### Calculated band gap and mean nearest-neighbour distance of films that contain zinc

Using VASP with PBEsol, the band gap and mean nearest-neighbour distance were calculated for each of 17 films that contain zinc, and the table records the results.

```
crystal            crystal structure                     film  band gap (eV)  mean nearest-neighbour distance (Å)
ZnTe(11-20)                 wurtzite                    8.6 Å          2.122                                2.580
Zn4SeS3(11-20)                  P3m1                    3.8 Å          2.932                                2.256
MgZnAg6(100)                       –   8 Å, Zn at the surface          0.000                                2.774
ZnAlPS(11-20)                    R3m                   13.4 Å          1.686                                2.301
Sr3Zn2S5(001)                      –  15 Å, Zn at the surface          0.286                                2.658
MgZnSe2(11-20)                     –  10 Å, Se at the surface          2.262                                2.445
LuScZnPt(110)                      –   9 Å, Lu at the surface          0.000                                2.768
Mg2ZnBeO4(110)                     –   8 Å, Be at the surface          2.551                                1.938
MnZn(110)                  CsCl type                    4.2 Å          0.000                                2.585
ZrHfZn(110)                     I4mm                    4.5 Å          0.000                                2.820
CaHfZnIr(110)                  F-43m                    7.0 Å          0.000                                2.728
MgZnCdO3(11-20)                 P3m1                    6.6 Å          1.373                                1.945
TiZnPd2(110)                  P4/mmm                    9.1 Å          0.000                                2.599
Ca2ZnAg(010)                    Amm2                    4.0 Å          0.000                                2.819
ZnSe(10-10)                 wurtzite                    6.9 Å          1.845                                2.371
TiZn(110)                  CsCl type                    6.6 Å          0.000                                2.662
Na3Zn5In2Sb5(100)                  –  11 Å, In at the surface          0.000                                2.821
```

The largest mean nearest-neighbour distance in the table belonged to Na3Zn5In2Sb5(100), at 2.821 Å, while Mg2ZnBeO4(110) had the smallest mean nearest-neighbour distance, at 1.938 Å. When the crystals were compared by mean nearest-neighbour distance and by band gap, a larger mean nearest-neighbour distance was mostly matched by a smaller band gap. This did not hold for MgZnSe2(11-20) and MgZnCdO3(11-20). Although the mean nearest-neighbour distance was larger for MgZnSe2(11-20) (2.445 Å) than for MgZnCdO3(11-20) (1.945 Å), the band gap of MgZnSe2(11-20) (2.262 eV) was larger than that of MgZnCdO3(11-20) (1.373 eV). With a mean nearest-neighbour distance of 2.580 Å, ZnTe(11-20) was close to TiZnPd2(110) at 2.599 Å. Their band gaps, however, were clearly apart, at 2.122 eV and 0.000 eV.